Distance to the site's neighbours, maximum gap near the Fermi level and change in volume per atom for a set of point defects in crystals that contain silicon

The table below lists the distance to the site's neighbours, maximum gap near the Fermi level and change in volume per atom of 10 point defects in crystals that contain silicon, calculated with r2SCAN in VASP.

```
crystal     crystal structure                      defect  mean distance to neighbours (Å)  max. gap near the Fermi level (eV)  change in volume (%)
Si                       C2/m                    6.25% Ga                            2.436                                0.35                  0.93
Mg2Si            antifluorite  Sn-doped, cell of 48 atoms                            2.845                                0.38                  1.29
Si13Ge3                   R3m  Sb-doped, cell of 32 atoms                            2.571                                0.40                  1.19
SiGe2Sn3N8                 Pm                     6.25% S                            2.316                                0.44                  4.45
Si7Ge                  P2_1/m  Sb-doped, cell of 32 atoms                            2.569                                0.45                  1.55
Si2Ge3                     Cm                     12.5% B                            2.115                                0.51                 -4.21
Si2GeC                  I-42d   P-doped, cell of 32 atoms                            2.325                                0.55                 -1.19
Si4SnC5                    Cm   N-doped, cell of 30 atoms                            1.991                                1.18                 -0.63
SiGeSn2O8                Cmmm  Sb-doped, cell of 24 atoms                            2.058                                1.50                  1.74
Si2GeSnO8                  Pm                     6.25% N                            1.855                                1.68                  0.94
```

The maximum gap near the Fermi level and the distance to the site's neighbours tend to move in opposite directions: a larger maximum gap near the Fermi level usually comes with a smaller distance to the site's neighbours. Not every pair follows the pattern. For Sb-doped Si13Ge3 and Si with 6.25% Ga, the maximum gaps near the Fermi level are 0.40 eV and 0.35 eV, so Sb-doped Si13Ge3 has the larger maximum gap near the Fermi level, yet the distances to the site's neighbours are 2.571 Å and 2.436 Å, and the distance to the site's neighbours of Sb-doped Si13Ge3 is the larger one.

Among the 4 crystals that contain tin, the maximum gap near the Fermi level averages 1.20 eV, while the others average 0.44 eV. Si2GeSnO8 with 6.25% N shows the largest maximum gap near the Fermi level in the table (1.68 eV), while the smallest belongs to Si with 6.25% Ga (0.35 eV).